The band gap and estimated Vickers hardness shown below were not measured but calculated, with PBE in the unnamed plane-wave code, for 6 elemental crystals.

```
crystal  structure  band gap (eV)  estimated Vickers hardness (GPa)
C          diamond            4.1                             78.17
C         P6_3/mmc            3.4                             79.05
Sn         diamond            0.0                              3.07
Si         diamond            0.6                              9.41
Ge         diamond            0.0                              6.59
Si        P6_3/mmc            0.5                              9.28
```

There is a clear trend between the band gap and the estimated Vickers hardness. On the whole, the crystals with a larger band gap also show a higher estimated Vickers hardness. Not every pair follows the trend, however. C (diamond) has a larger band gap than C (P6_3/mmc), with 4.1 eV compared with 3.4 eV, but its estimated Vickers hardness of 78.17 GPa is lower than the 79.05 GPa of C (P6_3/mmc).